The table lists the band gaps of 7 crystals that contain sodium, calculated with HSEsol in the unnamed code. The geometries used were relaxed with PBE in advance. The mean atomic mass is not a calculated result but follows from the formula.

<table>
<tr><th>crystal</th><th>band gap (eV)</th><th>mean atomic mass (u)</th></tr>
<tr><td>NaLaZr2O6 (Cmmm)</td><td>4.005</td><td>44.0</td></tr>
<tr><td>Na4LiF5 (I4/mmm)</td><td>8.141</td><td>19.4</td></tr>
<tr><td>NaNbO3 (R3c)</td><td>4.154</td><td>32.8</td></tr>
<tr><td>NaBiO2 (P2_1/m)</td><td>2.441</td><td>66.0</td></tr>
<tr><td>Na3CuBr4 (P-43m)</td><td>3.385</td><td>56.5</td></tr>
<tr><td>Na3CuI4 (P-43m)</td><td>3.544</td><td>80.0</td></tr>
<tr><td>Na3CuCl4 (P-43m)</td><td>3.549</td><td>34.3</td></tr>
</table>

- The mean atomic mass and the band gap broadly run in opposite directions: crystals with a higher mean atomic mass generally have a smaller band gap.
- For NaLaZr2O6 and Na3CuCl4 the order is different: NaLaZr2O6 has the higher mean atomic mass (44.0 u versus 34.3 u), while its band gap (4.005 eV) is larger than that of Na3CuCl4 (3.549 eV).
- The largest band gap belongs to Na4LiF5 and the smallest band gap to NaBiO2.
- Moving one element down its group gives Na3CuCl4 3.549 eV, Na3CuBr4 3.385 eV, Na3CuI4 3.544 eV, and the band gap does not change in one direction.